For this entry we calculated the ionisation energy, minimum direct gap and electron affinity of 13 films with (11-20) faces, using LDA as implemented in VASP. The atomic positions and cell shapes used here were obtained earlier with PBE.

```
crystal         crystal structure                     film  ionisation energy (eV)  minimum direct gap (eV)  electron affinity (eV)
AlN(11-20)               wurtzite                    6.3 Å                   6.128                      2.7                    3.39
Mg2AsI(11-20)                 R3m                    4.4 Å                   5.434                      2.0                    3.65
SrMg2N2(11-20)              P-3m1                    3.6 Å                   3.415                      0.5                    2.91
Pb2SeS(11-20)                R-3m                    8.6 Å                   4.937                      1.2                    3.78
B2PN(11-20)                   R3m                    8.7 Å                   5.063                      0.9                    4.89
BeSe(11-20)              wurtzite                   11.0 Å                   6.244                      3.0                    3.25
GaAlN2(11-20)                P3m1                    4.8 Å                   5.763                      1.5                    4.30
GaAlSb2(11-20)                R3m                    4.4 Å                   5.193                      1.3                    4.09
Al2CS(11-20)                 P3m1                    3.5 Å                   5.491                      2.1                    3.77
CsRbI2(11-20)                   –  11 Å, Rb at the surface                   5.426                      3.2                    2.20
SiGe(11-20)                 P-3m1         11.9 Å, H-capped                   4.586                      0.9                    3.77
MgBe3O4(11-20)               P3m1                    7.2 Å                   6.319                      3.9                    2.38
Si2GeSn(11-20)               P3m1          4.1 Å, H-capped                   5.597                      2.9                    2.98
```

On the whole, the ionisation energy goes up as the minimum direct gap goes up. Expect some exceptions. Take CsRbI2(11-20) (minimum direct gap 3.2 eV, ionisation energy 5.426 eV) and GaAlN2(11-20) (minimum direct gap 1.5 eV, ionisation energy 5.763 eV). The first has the larger minimum direct gap, but its ionisation energy is lower, which goes against the trend. The minimum direct gap ranges from 0.5 eV for SrMg2N2(11-20) up to 3.9 eV for MgBe3O4(11-20).